How crystals that contain oxygen differ in mean nearest-neighbour distance, band gap and effective electron mass

Here are 12 crystals that contain oxygen, with their mean nearest-neighbour distance, band gap and effective electron mass as calculated with PBEsol+D3 using GPAW. Calculations of this kind cannot tell whether all of these crystals can actually be made, and some of them exist only on paper.

```
crystal	structure	mean nearest-neighbour distance (Å)	band gap (eV)	electron mass (mₑ)
CaSO4	F-43m	1.598	5.19	0.70
SO3	R-3c	1.677	1.87	0.60
TeSO6	R-3	1.700	1.51	0.50
LiSe2ClO2	Imm2	1.836	0.67	1.17
Al3InO6	R3	1.897	3.73	0.36
TeO3	R-3c	1.920	1.50	0.46
AlInO3	R3c	1.932	2.51	0.29
CdGeO3	R-3c	1.969	1.13	0.18
AlIn3O6	R3	1.991	1.83	0.21
CaCdSn2O6	R3	2.088	1.96	0.26
SnO2	CdI2 type	2.092	1.94	0.27
CaSn2PbO6	P4/mmm	2.178	1.78	0.25
```

As a rule, the effective electron mass falls as the mean nearest-neighbour distance rises in this table. The tendency has exceptions, among them SnO2 and CdGeO3. Although the mean nearest-neighbour distance of SnO2 is larger, at 2.092 Å against 1.969 Å, its effective electron mass is larger: 0.27 mₑ against 0.18 mₑ. The comparison of LiSe2ClO2 with SO3 runs against the trend as well. Although LiSe2ClO2 has the larger mean nearest-neighbour distance (1.836 Å versus 1.677 Å), the effective electron mass of LiSe2ClO2, at 1.17 mₑ, is larger than the 0.60 mₑ found for SO3. Looking at effective electron mass alone, LiSe2ClO2 leads with 1.17 mₑ, and CdGeO3 trails with 0.18 mₑ.